We report here the electron affinity, ionisation energy and band gap of 9 films that contain oxygen, as calculated at the r2SCAN level in the unnamed plane-wave code. The crystal structures used in these calculations had previously been relaxed with PBE.

```
crystal         crystal structure                     film  electron affinity (eV)  ionisation energy (eV)  band gap (eV)
BaAu2PbO4(010)               C2/m                    3.8 Å                    4.84                   5.631          0.789
Mg2ZnO3(001)                 Immm                    4.5 Å                    3.15                   4.055          0.900
MgZn4O5(10-10)                  –  14 Å, Mg at the surface                    3.79                   5.304          1.513
GeO2(110)                  rutile                   15.9 Å                    6.45                   8.176          1.723
MgGeO3(001)                  C2/m                   11.5 Å                    4.70                   6.623          1.925
NaLaSeO(11-20)                R3m                   16.0 Å                    1.96                   4.077          2.122
Ba2ZnMoO6(110)              Fm-3m                    5.8 Å                    3.10                   5.511          2.409
ZrO2(010)                  P2_1/c                    5.2 Å                    1.34                   4.017          2.679
NaNbO3(10-11)                 R-3                   17.9 Å                    2.57                   6.841          4.268
```

- The band gap broadly decreases as the electron affinity increases across the table.
- This tendency is not without exceptions. GeO2(110) has a larger electron affinity than Mg2ZnO3(001) (6.45 eV against 3.15 eV), yet its band gap is larger (1.723 eV against 0.900 eV).
- The largest band gap in the table is that of NaNbO3(10-11) (4.268 eV), and the smallest is that of BaAu2PbO4(010) (0.789 eV).
- Mg2ZnO3(001) and Ba2ZnMoO6(110) are almost indistinguishable in electron affinity (3.15 eV against 3.10 eV), yet their band gap differs substantially, being 0.900 eV for Mg2ZnO3(001) and 2.409 eV for Ba2ZnMoO6(110).